### Table of maximum gap near the Fermi level and distance to the site's neighbours for point defects in crystals that contain zirconium

The table lists the calculated maximum gap near the Fermi level and distance to the site's neighbours of 8 point defects in crystals that contain zirconium, obtained with PBE in Quantum ESPRESSO.

```
crystal    crystal structure                      defect  max. gap near the Fermi level (eV)  mean distance to neighbours (Å)
Ba2ZrHfO6              Fm-3m                       25% V                                1.52                            2.026
ZrPI                       –               25% Te, sheet                                1.14                            2.994
SrZrO3                  Pnma                     8.33% F                                3.89                            2.257
Ba2ZrTiO6              Fm-3m                     16.7% N                                1.20                            2.126
Zr3HfO8                 Amm2   Y-doped, cell of 24 atoms                                4.23                            2.283
ZrHfO4                 I-4m2  Ga-doped, cell of 30 atoms                                4.13                            2.034
ZrSi5C6                   R3                     16.7% N                                1.13                            2.041
ZrTiO4                Pmc2_1   S-doped, cell of 24 atoms                                2.19                            2.456
```

In this set, the distance to the site's neighbours does not follow the maximum gap near the Fermi level in any clear way. For ZrPI with 25% Te and ZrSi5C6 with 16.7% N, the maximum gap near the Fermi level is almost the same (1.14 eV, 1.13 eV), while the distance to the site's neighbours differs clearly (2.994 Å, 2.041 Å).